We calculated the work function and density of states near the Fermi level of 13 films with (110) faces. The method was LDA, and the runs were done in VASP. The structures were relaxed beforehand. That was done with PBE.

| crystal | crystal structure | film | work function (eV) | DOS within 0.2 eV of the Fermi level (states/eV per atom) |
|---|---|---|---|---|
| KNaAu2(110) | P4/mmm | 5.3 Å | 3.201 | 0.184 |
| CoNiSi2(110) | Pmm2 | 8.7 Å | 5.149 | 0.570 |
| TiMoSi2Ge2(110) | F222 | 6.3 Å | 4.505 | 0.672 |
| V(110) | – | 11 Å, V at the surface | 5.003 | 1.722 |
| Pd(110) | fcc | 11.1 Å | 5.181 | 2.342 |
| TiC(110) | rock salt | 9.2 Å | 4.113 | 0.398 |
| TiTaRe2(110) | Heusler | 4.5 Å | 4.856 | 1.196 |
| MoB4(110) | Immm | 10.2 Å | 5.333 | 0.247 |
| Ti2ZnPt(110) | P4mm | 6.8 Å | 4.682 | 1.141 |
| Fe(110) | bcc | 22.0 Å | 5.120 | 1.111 |
| V2BC(110) | P4/mmm | 6.3 Å | 4.931 | 0.283 |
| Ag(110) | fcc | 17.6 Å | 4.597 | 0.282 |
| PdSe2(110) | Pa-3 | 8.8 Å | 5.188 | 0.582 |

Put the density of states near the Fermi level next to the work function. No clear pattern shows up in this set. In the table, MoB4(110) has the largest work function. That value is 5.333 eV. At the other end sits KNaAu2(110), with 3.201 eV.